Mean nearest-neighbour distance and band gap across crystals of space group P-6m2 that contain silicon

Here we turn to 7 crystals of space group P-6m2 that contain silicon. Their mean nearest-neighbour distance and band gap, as calculated with WC in GPAW 26.7.0, are listed in the table that follows.

\begin{tabular}{lrr}
\hline
crystal & mean nearest-neighbour distance (Å) & band gap (eV) \\
\hline
TiMoSi2 & 2.572 & 0.00 \\
SiSn & 2.543 & 0.00 \\
ZrCo6Si2Ge4 & 2.406 & 0.00 \\
SiGe & 2.399 & 0.25 \\
SnSiO4 & 1.692 & 2.82 \\
HfSiO4 & 1.706 & 4.96 \\
ZrSiO4 & 1.707 & 5.10 \\
\hline
\end{tabular}

- The 3 crystals that contain oxygen have a mean band gap of 4.29 eV, while the remaining ones average 0.06 eV.
- In most cases, a crystal with a larger band gap has a smaller mean nearest-neighbour distance, though this should be read as a tendency rather than a strict rule.
- Looking closely, ZrSiO4 and SnSiO4 do not fit the pattern. The band gap is 5.10 eV for ZrSiO4 and 2.82 eV for SnSiO4, while the mean nearest-neighbour distance is 1.707 Å for ZrSiO4 and 1.692 Å for SnSiO4, so the mean nearest-neighbour distance of ZrSiO4 is larger.